**Calculated band gaps of crystals that contain aluminium**

This table gives band gaps for 8 crystals that contain aluminium. They were computed in VASP at the SCAN level. The crystal structures were relaxed beforehand with PBEsol. The mean atomic mass is taken from the formula rather than from the calculations.

| crystal | structure | mean atomic mass (u) | band gap (eV) |
|---|---|---|---|
| ZnAlRe2 | P4/mmm | 116.2 | 0.000 |
| AlNi6Bi | Pmm2 | 73.5 | 0.000 |
| AlIn3N4 | R3m | 53.4 | 0.394 |
| La2MnAlO6 | C2/m | 45.6 | 0.328 |
| TiNbAlC | P6_3mc | 44.9 | 0.000 |
| SrHfAl2O6 | P4/mmm | 41.6 | 2.503 |
| YSc3Al2N6 | Pmm2 | 30.1 | 0.894 |
| ScAlN2 | P4/mmm | 25.0 | 1.102 |

The mean atomic mass and the band gap tend to move in opposite directions: a higher mean atomic mass usually goes with a smaller band gap. The tendency does not hold for AlIn3N4 and TiNbAlC. Although the mean atomic mass of AlIn3N4, 53.4 u, is higher than that of TiNbAlC, 44.9 u, its band gap of 0.394 eV is larger than the 0.000 eV of TiNbAlC.